### Crystals that contain ruthenium: maximum atomic spin moment and density of states near the Fermi level

This table collects 8 crystals that contain ruthenium together with their maximum atomic spin moment and density of states near the Fermi level. The values come from calculations with LDA, run in VASP 6.6.1. Unlike the other columns, the mean atomic mass is not calculated from the crystal structure but from the formula alone.

| crystal | mean atomic mass (u) | max. spin moment of an atom (μB) | DOS within 0.2 eV of the Fermi level (states/eV per atom) |
|---|---|---|---|
| La2MnRuO6 (Fm-3m) | 53.0 | 2.46 | 0.30 |
| RuBiO3 (cubic perovskite) | 71.6 | 0.52 | 0.81 |
| La2InRuO6 (Fm-3m) | 59.0 | 0.45 | 0.46 |
| CaRu2PbO6 (I-42m) | 54.5 | 0.16 | 0.75 |
| CuRu2Sn (Heusler) | 96.1 | 0.00 | 1.54 |
| Ni7Ru (Im-3m) | 64.0 | 0.00 | 1.78 |
| Sr2LiRuO6 (I4/m) | 37.9 | 0.00 | 0.51 |
| CoRu3 (Pmm2) | 90.5 | 0.00 | 1.05 |

There is a tendency here: a larger maximum atomic spin moment usually goes along with a lower density of states near the Fermi level. The trend is not followed by RuBiO3 and Sr2LiRuO6. The maximum atomic spin moment of RuBiO3 is larger (0.52 μB, against 0.00 μB for Sr2LiRuO6), while the density of states near the Fermi level of RuBiO3, at 0.81 states/eV per atom, is higher than the 0.51 states/eV per atom of Sr2LiRuO6. We can split the table into two groups: 5 crystals that contain oxygen, with a mean maximum atomic spin moment of 0.72 μB, and the rest, with a mean of 0.00 μB. Calculations of this kind say nothing about whether each of these crystals can be made, and some of them exist only on paper.